**The electron affinity, ionisation energy and minimum direct gap of sheets that contain selenium**

Here are 8 sheets that contain selenium, each with its electron affinity, ionisation energy and minimum direct gap as calculated using r2SCAN in the unnamed code. The crystal structures had already been relaxed with PBE+D3(BJ) before these calculations were made.

| crystal | form | electron affinity (eV) | ionisation energy (eV) | minimum direct gap (eV) |
|---|---|---|---|---|
| In2SeS | 2 layers | 4.6 | 6.234 | 1.7 |
| PtSe2 | single layer | 4.4 | 5.955 | 1.8 |
| Hf2Se3S | single layer | 5.1 | 5.934 | 1.0 |
| HfSe2 | single layer | 5.5 | 6.676 | 1.6 |
| Sb2TeSeS | 3 layers | 4.7 | 5.384 | 0.7 |
| ZrSe3 | 2 layers | 5.3 | 5.461 | 0.6 |
| TiPtSnSe6 | 2 layers | 5.0 | 5.639 | 0.8 |
| GeSeS | single layer | 5.8 | 5.952 | 0.4 |

The electron affinity and the minimum direct gap pull in opposite directions for most of these crystals, a larger electron affinity generally coming with a smaller minimum direct gap. The comparison of HfSe2 with Sb2TeSeS goes against the trend. With 5.5 eV to 4.7 eV, HfSe2 has the larger electron affinity, but with 1.6 eV to 0.7 eV, its minimum direct gap is the larger of the two. For minimum direct gap, PtSe2 sits at the upper end of the table with 1.8 eV and GeSeS at the lower end with 0.4 eV.